Calculated volume per atom, formation energy and density for crystals that contain boron

We calculated the volume per atom, formation energy and density of 8 crystals that contain boron with PBEsol, using the unnamed plane-wave code. The results are summarized in the table.

| crystal | volume per atom (Å³) | formation energy (eV/atom) | density (g/cm³) |
|---|---|---|---|
| Pt4B (R-3m) | 13.88 | -0.14 | 18.9 |
| ReB (I4_1/amd) | 9.99 | -0.12 | 16.4 |
| ThPt2B2C (I4/mmm) | 13.05 | -0.68 | 13.9 |
| LuScB2O6 (R-3) | 10.54 | -3.10 | 5.3 |
| UReB4 (Cmmm) | 10.02 | -0.55 | 12.9 |
| ScVB2O6 (R-3) | 9.38 | -2.70 | 3.8 |
| RuB2 (Pmmn) | 8.84 | -0.32 | 7.7 |
| MoB (I4_1/amd) | 10.16 | -0.57 | 8.7 |

The formation energy is highest for ReB and lowest for LuScB2O6, with values of -0.12 eV/atom and -3.10 eV/atom. In most cases, a crystal whose formation energy is higher also has a higher density. For RuB2 and ThPt2B2C, the relation is reversed. The formation energy of RuB2 is higher (-0.32 eV/atom against -0.68 eV/atom), but its density is lower (7.7 g/cm³ against 13.9 g/cm³).